# Sheets that contain germanium: interlayer binding energy and mean nearest-neighbour distance

For 15 sheets that contain germanium, the interlayer binding energy and mean nearest-neighbour distance were calculated with rev-vdW-DF2 using VASP 6.6.1, and the results are given below.

\begin{tabular}{lrrr}
\hline
crystal & form & binding energy of the two layers (J/m²) & mean nearest-neighbour distance (Å) \\
\hline
GeBi2Te4 & parallel, Te over Te & 0.188 & 3.031 \\
GeBiSbTe4 & turned 180°, Te over Te & 0.186 & 3.003 \\
GeBi2Te3Se & turned 180°, Te over Bi & 0.334 & 2.999 \\
GeSb2Te4 & turned 180°, Te over Sb & 0.345 & 2.984 \\
GeSb2Te3S & turned 180°, Te over Sb & 0.331 & 2.911 \\
GeIBr & parallel, I over Ge & 0.204 & 2.899 \\
Ge2BiSbSe5 & parallel, Se over Se & 0.191 & 2.823 \\
GeBiSbSe4 & parallel, Se over a deeper Se & 0.337 & 2.808 \\
GeSb2Se4 & parallel, Se over Sb & 0.303 & 2.786 \\
ScGe2SbSe5 & parallel, Se over a deeper Se & 0.311 & 2.759 \\
Sc2GeTe2Se2 & parallel, Se over Te & 0.193 & 2.721 \\
GeBiSbS4 & parallel, S over Ge & 0.294 & 2.678 \\
GeSb2S4 & parallel, S over a deeper S & 0.326 & 2.658 \\
GeSe & parallel, Ge over Ge & 0.250 & 2.562 \\
GeC & turned 180°, C over C & 0.185 & 1.865 \\
\hline
\end{tabular}

Comparing the mean nearest-neighbour distance with the interlayer binding energy across the table reveals no clear pattern. The mean nearest-neighbour distance is almost equal for GeBiSbTe4 and GeBi2Te3Se, at 3.003 Å and 2.999 Å, while the interlayer binding energy differs clearly, at 0.186 J/m² and 0.334 J/m².